**Calculated band gap and lattice parameter c for crystals of space group R-3c that contain oxygen**

Calculations with AM05 in SIESTA were carried out for 9 crystals of space group R-3c that contain oxygen. The table lists the resulting band gap and lattice parameter c.

```
crystal,band gap (eV),c (Å)
AlBO3,5.71,13.71
TaAgO3,1.79,13.75
InBO3,2.71,15.50
Al2O3,5.93,13.01
VBO3,0.00,14.32
YAlO3,5.02,12.64
GaBO3,3.94,14.21
Ti2O3,0.00,13.91
TiBO3,0.00,14.69
```

A larger band gap mostly went together with a smaller lattice parameter c. The trend did not hold for InBO3 compared with Ti2O3. Although InBO3 had the larger band gap (2.71 eV versus 0.00 eV), its lattice parameter c (15.50 Å) was larger than that of Ti2O3 (13.91 Å). The tendency also failed for GaBO3 compared with TaAgO3. The band gap was larger for GaBO3, at 3.94 eV against 1.79 eV for TaAgO3, and yet the lattice parameter c of GaBO3, at 14.21 Å, was larger than the 13.75 Å of TaAgO3. Of the entries, 3 contain aluminium. Their mean band gap was 5.55 eV, against 1.41 eV for the others.